Band gaps of crystals of space group Aea2

For 8 crystals of space group Aea2 we calculated the band gaps with r2SCAN+D3(BJ), using VASP. The results are collected in the table below. Mean atomic masses were computed from the chemical formulae and do not depend on the calculations.

```
crystal  mean atomic mass (u)  band gap (eV)
TeI                       127          1.077
SeI                       103          1.226
SI                         79          1.436
SBr                        56          2.172
TeO2                       53          0.000
SeO2                       37          1.580
SCl                        34          2.822
SO2                        21          2.862
```

SO2 shows the largest band gap (2.862 eV) and TeO2 the smallest (0.000 eV). The band gap broadly decreases as the mean atomic mass increases across the table. SeI and TeO2 depart from this pattern: with 103 u against 53 u, SeI has the higher mean atomic mass, yet its band gap of 1.226 eV is larger than the 0.000 eV found for TeO2. In the series SI 1.436 eV, SeI 1.226 eV, TeI 1.077 eV, in which a single element is replaced by the next one down its group, the band gap decreases at each step.